Below you will find 11 crystals of space group I4/mmm, each with its Fermi velocity, mean nearest-neighbour distance and density of states near the Fermi level as calculated in VASP with AM05.

```
crystal  mean Fermi velocity (×10⁵ m/s)  mean nearest-neighbour distance (Å)  DOS within 0.2 eV of the Fermi level (states/eV per atom)
V2In                              3.407                               2.6048                                                       0.72
V2Al                              2.812                               2.5473                                                       0.90
Ta2CuRu                           4.764                               2.7410                                                       0.71
TiAl3                             4.635                               2.6973                                                       0.43
V2Ga                              2.674                               2.5511                                                       0.91
Ni                                3.050                               2.3950                                                       1.48
Cu3Au                            10.315                               2.6251                                                       0.28
AgAu2                            11.900                               2.8079                                                       0.28
Sn                               15.391                               3.2490                                                       0.53
Zr2Ag                             4.165                               2.9878                                                       0.62
AuPd3                             2.474                               2.7704                                                       1.60
```

Look at V2Al 0.90 states/eV per atom, V2Ga 0.91 states/eV per atom, V2In 0.72 states/eV per atom, where just one element goes down the periodic table within its group. The density of states near the Fermi level does not move in one direction along the series. The Fermi velocity and the density of states near the Fermi level mostly move in opposite directions here, with a higher Fermi velocity usually meaning a lower density of states near the Fermi level. Compare Sn with Cu3Au: the Fermi velocity is 15.391 ×10⁵ m/s for Sn and 10.315 ×10⁵ m/s for Cu3Au, so Sn has the higher Fermi velocity. Even so, its density of states near the Fermi level of 0.53 states/eV per atom is higher than the 0.28 states/eV per atom of Cu3Au.